A table of minimum direct gap and effective hole mass for crystals of space group Cm that contain sulfur

The table below lists the minimum direct gap and effective hole mass of 6 crystals of space group Cm that contain sulfur, all calculated with LDA in CP2K. All calculations start from crystal structures that PBE has already relaxed.

```
crystal	minimum direct gap (eV)	hole mass (mₑ)
Ge2Sn2Te3S	0.514	0.12
Zn6Te5S	0.622	0.20
Zn4TeSeS2	0.714	0.23
Ge5Te3SeS	0.653	0.25
Ge5Te4S	0.669	0.25
Na2Bi2TeS3	1.098	0.66
```

Between Ge2Sn2Te3S, at 0.12 mₑ, and Na2Bi2TeS3, at 0.66 mₑ, lie the effective hole masses of all the other crystals. Where the minimum direct gap is larger, the effective hole mass tends to be larger too. With a minimum direct gap of 0.714 eV, Zn4TeSeS2 outranks Ge5Te3SeS at 0.653 eV. Its effective hole mass, however, comes out smaller: 0.23 mₑ for Zn4TeSeS2 against 0.25 mₑ for Ge5Te3SeS. The mean effective hole mass reaches 0.21 mₑ in the 3 crystals that contain germanium and 0.36 mₑ in the remaining crystals.